The following table gives volume per atom, band gap and maximum zone-centre phonon frequency without LO shift for 11 crystals that contain selenium. The values were obtained with optB86b-vdW, as implemented in VASP 6.6.1.

```
crystal     structure  volume per atom (Å³)  band gap (eV)  max. phonon at Γ, no LO shift (cm⁻¹)
WMoSe2S2        P-6m2                  19.2            0.6                                 448.5
MoSe2        P6_3/mmc                  20.5            0.8                                 344.8
WSe2         P6_3/mmc                  20.6            1.0                                 300.7
BeCdSeS          P3m1                  21.0            0.9                                 505.6
ZrHfSe4         P-4m2                  23.7            0.3                                 232.4
HfSe2       CdI2 type                  24.9            0.3                                 215.9
ZnHgSe2           R3m                  26.3            0.0                                 203.2
Al2TeSe           R3m                  28.1            0.9                                 436.6
CdSe      zinc blende                  29.1            0.4                                 163.1
MgScSe2I        I-4m2                  29.4            1.7                                 292.6
Pb4TeSe3        Pm-3m                  30.5            0.2                                 105.9
```

The highest maximum zone-centre phonon frequency without LO shift belongs to BeCdSeS (505.6 cm⁻¹). The lowest belongs to Pb4TeSe3 (105.9 cm⁻¹). Crystals with a higher maximum zone-centre phonon frequency without LO shift mostly have a smaller volume per atom.

Al2TeSe does not follow this tendency: its maximum zone-centre phonon frequency without LO shift is higher than that of ZrHfSe4 (436.6 cm⁻¹ compared with 232.4 cm⁻¹), yet its volume per atom is larger (28.1 Å³ compared with 23.7 Å³). The comparison of MgScSe2I with ZnHgSe2 likewise departs from the trend: with a higher maximum zone-centre phonon frequency without LO shift of 292.6 cm⁻¹ against 203.2 cm⁻¹, MgScSe2I still has a larger volume per atom, 29.4 Å³ compared with 26.3 Å³.